### Calculated volume per atom, band gap on the k-point mesh, formation energy and maximum atomic spin moment for crystals of space group C2/m

The table lists volume per atom, band gap on the k-point mesh, formation energy and maximum atomic spin moment for 12 crystals of space group C2/m, calculated with PBE+U in VASP. A gap below 0.1 eV counts as zero.

```
crystal,volume per atom (Å³),gap on the k-point mesh (eV),formation energy (eV/atom),max. spin moment of an atom (μB)
Fe2CoCu3O6,10.5,0.0,-1.10,4.2
RbNaNiO2,17.2,2.0,-1.23,1.6
MgFe4Ag3O8,11.5,0.4,-1.33,4.3
Na4FeNi2O6,13.6,0.7,-1.38,3.0
CrTlSe2O8,16.4,2.5,-1.42,2.9
Cr4Ru2O11,11.0,0.0,-1.53,2.9
CrFePbO5,16.9,1.7,-1.64,3.7
V2Mn2O7,13.3,1.3,-2.32,4.6
Sr2FeAs2O8,16.4,3.0,-2.37,3.8
Mg2V3FeO8,11.2,1.6,-2.58,4.3
Mn3OF5,13.1,1.0,-2.76,4.7
Na2Zr2MnF14,15.4,0.0,-3.40,3.5
```

Where the band gap on the k-point mesh is larger, the volume per atom is usually larger too. Counterexample: Mg2V3FeO8, band gap on the k-point mesh 1.6 eV, volume per atom 11.2 Å³, against Na2Zr2MnF14, band gap on the k-point mesh 0.0 eV, volume per atom 15.4 Å³. The band gap on the k-point mesh is larger for Mg2V3FeO8, the volume per atom smaller.